### Computed mean nearest-neighbour distance, density and formation energy for a set of crystals that contain hafnium

The table below gives the mean nearest-neighbour distance, density and formation energy for 17 crystals that contain hafnium. All values were obtained from MACE-MPA-0 calculations carried out in MACE 0.3.16.

```
crystal     structure  mean nearest-neighbour distance (Å)  density (g/cm³)  formation energy (eV/atom)
Hf5InN6          C2/m                                 2.27            12.73                      -1.395
Hf4ZnPbC2       P-6m2                                 2.46            12.23                      -0.655
ZrHf3N4         Pm-3m                                 2.28            12.02                      -1.796
HfWSiGe          Pmmm                                 2.63            11.71                      -0.058
ZrHf3C2N2        P4mm                                 2.26            11.53                      -1.442
Hf2InFe4As       R-3m                                 2.53            11.13                      -0.106
Hf2TiCN2         I4mm                                 2.17            10.93                      -1.564
HfNb2Pb3O9       Cmmm                                 2.23             8.88                      -2.273
ScHf2TaO8         I-4                                 2.01             8.80                      -3.483
HfCoNiSi2    P4_2/mmc                                 2.38             8.62                      -0.760
HfTiO4         I4_1/a                                 1.91             7.39                      -3.435
Zr2HfNbO8        Pmm2                                 2.07             7.06                      -3.288
CaLa2HfO6      P2_1/c                                 2.17             6.70                      -3.590
BaSrHfTiO6        I-4                                 2.17             6.70                      -3.383
HfTi3Si4       Pmn2_1                                 2.49             5.86                      -0.766
RbHfCu3Se4      P-43m                                 2.59             5.06                      -0.621
Hf3CO8            R3m                                 1.69             3.95                      -2.671
```

The mean nearest-neighbour distance and the formation energy are positively correlated: where the mean nearest-neighbour distance is larger, the formation energy is usually higher too. For CaLa2HfO6 and Hf3CO8 the trend is reversed: CaLa2HfO6 has the larger mean nearest-neighbour distance of the two (2.17 Å against 1.69 Å), while its formation energy is lower (-3.590 eV/atom against -2.671 eV/atom).